Crystals of space group Pmm2, calculated densities of states near the Fermi level

This record gives calculated densities of states near the Fermi level for 17 crystals of space group Pmm2. The calculations were run in Quantum ESPRESSO with PBE. The mean atomic mass was not a result of the calculations. It followed from the chemical formula.

| crystal | mean atomic mass (u) | DOS within 0.2 eV of the Fermi level (states/eV per atom) |
|---|---|---|
| Co2NiAg | 71 | 1.18 |
| MoTeSe6 | 87 | 0.64 |
| Cu3Ag3Sn2 | 94 | 0.28 |
| TiV2WN4 | 49 | 0.15 |
| Ti2NbAl3Co2 | 48 | 0.88 |
| InCuAg2 | 99 | 0.34 |
| Zn3Ni3Pb2 | 98 | 0.58 |
| TiNbW2Si4 | 78 | 0.46 |
| KYGa2Sb2 | 85 | 0.35 |
| ZrTaC2 | 74 | 0.67 |
| ScHf2Nb | 124 | 0.94 |
| Ni3Cu2AgBi2 | 104 | 0.63 |
| Au5PdSn2 | 166 | 0.29 |
| Si2GeC | 35 | 0.13 |
| CuAg5Sn2 | 105 | 0.29 |
| In2Cd3Pt3 | 144 | 0.42 |
| Zn3Ni3Sn2 | 76 | 0.45 |

The density of states near the Fermi level did not follow the mean atomic mass in any evident way. The upper end of the density of states near the Fermi level range was 1.18 states/eV per atom, for Co2NiAg. The lower end was 0.13 states/eV per atom, for Si2GeC.